# Computed surface energy, band gap, electron affinity and ionisation energy of films that contain aluminium

All values in the following table come from PBEsol calculations in Quantum ESPRESSO 7.5 and give the surface energy, band gap, electron affinity and ionisation energy of 7 films that contain aluminium.

| crystal | crystal structure | film | surface energy (J/m²) | band gap (eV) | electron affinity (eV) | ionisation energy (eV) |
|---|---|---|---|---|---|---|
| Sc2AlN3(100) | C2/m | 9.2 Å | 3.043 | 0.76 | 3.3 | 4.1 |
| AlAuO2(11-20) | R-3m | 4.3 Å | 1.499 | 0.82 | 4.0 | 4.8 |
| AlGa2SbAs2(11-20) | P3m1 | 4.1 Å | 0.509 | 1.49 | 3.7 | 5.2 |
| Al2Ga3AsP4(010) | Cm | 5.8 Å | 0.937 | 0.32 | 5.1 | 5.4 |
| AlGa2InP4(010) | Cm | 7.8 Å | 0.727 | 1.67 | 3.9 | 5.6 |
| GaAlN2(100) | Pca2_1 | 8.2 Å | 2.022 | 2.13 | 3.6 | 5.7 |
| Al2O3(11-20) | R-3c | 4.8 Å | 2.035 | 2.99 | 3.8 | 6.7 |

Looking at the ionisation energy, the values span from 4.1 eV for Sc2AlN3(100) to 6.7 eV for Al2O3(11-20). The ionisation energy and the band gap broadly move together here, with a higher ionisation energy typically paired with a larger band gap. One exception to this is Al2Ga3AsP4(010), which has a higher ionisation energy than AlAuO2(11-20) (5.4 eV against 4.8 eV), yet its band gap of 0.32 eV is smaller than the 0.82 eV of AlAuO2(11-20).